## Crystals that contain hafnium and their formation energy and minimum direct gap

The table lists 10 crystals that contain hafnium together with their formation energy and minimum direct gap, as calculated with PBE in GPAW 26.7.0. Unlike the other columns, the mean atomic mass comes straight from the formula rather than from the calculations. Calculations of this kind don't show whether all of these crystals can be made, and some of them exist only on paper.

```
crystal     structure  formation energy (eV/atom)  minimum direct gap (eV)  mean atomic mass (u)
Zr3HfC4         P-43m                     -0.3236                      0.5                  62.5
HfGeTe4        Cmc2_1                     -0.4677                      0.5                 126.9
HfSn3S8          R-3m                     -0.6403                      0.8                  65.9
HfSnPb2S6        Pmm2                     -0.6699                      1.0                  90.4
HfMn2SnO6          R3                     -2.0070                      1.1                  50.3
HfSi7C8          P3m1                     -0.1590                      1.3                  29.4
Hf2SiPbO8       I-4m2                     -2.4575                      2.0                  60.0
Hf3TiO8         P-4m2                     -3.2477                      2.3                  59.3
BaSrHfTiO6      F-43m                     -3.1872                      2.4                  54.7
ZrHf3O8         I-42m                     -3.4153                      4.5                  62.9
```

On the whole, the formation energy goes down as the minimum direct gap goes up, although some crystals may not fit the trend. A case that breaks the pattern is HfSi7C8 next to HfSn3S8. Its minimum direct gap is larger, 1.3 eV compared with 0.8 eV, and still its formation energy is higher, -0.1590 eV/atom compared with -0.6403 eV/atom.